## Computed Young's modulus, Poisson's ratio, transverse speed of sound and bulk modulus for crystals with the zinc-blende structure

Here we have 10 crystals with the zinc-blende structure. For each one, the Young's modulus, Poisson's ratio, transverse speed of sound and bulk modulus were calculated with PET-OMat-S in UPET.

| crystal | Young's modulus (GPa) | Poisson's ratio | transverse speed of sound (km/s) | bulk modulus (GPa) |
|---|---|---|---|---|
| HgSe | 39 | 0.33 | 1.40 | 40 |
| CdS | 49 | 0.35 | 2.00 | 54 |
| GePb | 54 | 0.22 | 1.79 | 32 |
| InAs | 67 | 0.27 | 2.22 | 49 |
| GaAs | 95 | 0.23 | 2.76 | 59 |
| BeTe | 96 | 0.21 | 2.81 | 56 |
| AlAs | 100 | 0.25 | 3.34 | 67 |
| BeS | 158 | 0.22 | 5.26 | 93 |
| BAs | 273 | 0.14 | 4.84 | 128 |
| GeC | 330 | 0.16 | 4.96 | 163 |

CdS has the highest Poisson's ratio here, 0.35. BAs has the lowest, 0.14. The Poisson's ratio and the Young's modulus tend to go opposite ways. A higher Poisson's ratio usually comes with a lower Young's modulus. There can be exceptions. Not every pair follows this. For AlAs, the Poisson's ratio is 0.25, above the 0.22 of GePb. But the Young's modulus of AlAs is 100 GPa, which is higher than the 54 GPa of GePb.